Using w2dynamics and PBEsol+DMFT, I worked out the maximum instantaneous d-shell moment, maximum lasting d-shell moment and quasiparticle mass enhancement of 17 crystals that contain carbon. The results are gathered in the table. All structures were first relaxed with r2SCAN, and the calculations start from those. The DMFT results are for the paramagnetic state at 600 K.

| crystal | structure | max. instantaneous moment of a d shell (μB) | max. lasting moment of a d shell (μB) | mass enhancement |
|---|---|---|---|---|
| ZrNbWC3 | P3m1 | 1.65 | 0.00 | 1.02 |
| HfNbWC3 | P3m1 | 1.65 | 0.04 | 1.02 |
| TaNbC2 | P-6m2 | 1.66 | 0.05 | 1.03 |
| TiNbWC3 | P3m1 | 1.65 | 0.06 | 1.04 |
| Ti3GeC2 | P6_3/mmc | 1.55 | 0.06 | 1.09 |
| TiTaCN | R3m | 1.50 | 0.06 | 1.08 |
| Mo2C | P-31m | 1.75 | 0.08 | 1.11 |
| Ti2CN | Pnnm | 1.49 | 0.08 | 1.09 |
| Mo2C | Pnnm | 1.74 | 0.09 | 1.11 |
| TiWSi2C4 | P3m1 | 1.48 | 0.09 | 1.02 |
| HfTaMoC3 | Imm2 | 1.74 | 0.12 | 1.07 |
| Ta2Nb2CN3 | P3m1 | 1.64 | 0.12 | 1.07 |
| MoSi3C4 | P3m1 | 1.74 | 0.15 | 1.13 |
| Ta2V2CN | P3m1 | 1.85 | 0.19 | 1.21 |
| V2GeC | C2/m | 1.81 | 0.22 | 1.23 |
| Cr2C | I4/mcm | 1.89 | 0.22 | 1.25 |
| Nb2V2CN3 | P3m1 | 1.72 | 0.23 | 1.21 |

If I sort the table by maximum lasting d-shell moment, Nb2V2CN3 comes out on top at 0.23 μB and ZrNbWC3 at the bottom at 0.00 μB. I see a general tendency for the maximum lasting d-shell moment to be larger when the quasiparticle mass enhancement is larger. It is a tendency, not a law. The tendency does not hold for Ti3GeC2 compared with TiWSi2C4. Although the quasiparticle mass enhancement of Ti3GeC2 is larger (1.09 against 1.02), its maximum lasting d-shell moment, 0.06 μB, is smaller than the 0.09 μB of TiWSi2C4. If I separate the 3 crystals that contain vanadium from the others, their mean maximum lasting d-shell moment comes to 0.21 μB, compared with 0.09 μB. Here only one element changes, going down a group, and the maximum lasting d-shell moment shows no steady trend: TiNbWC3 0.06 μB, ZrNbWC3 0.00 μB, HfNbWC3 0.04 μB.

Calculations like these cannot tell us whether all of these crystals can actually be made, and some of them exist only on paper.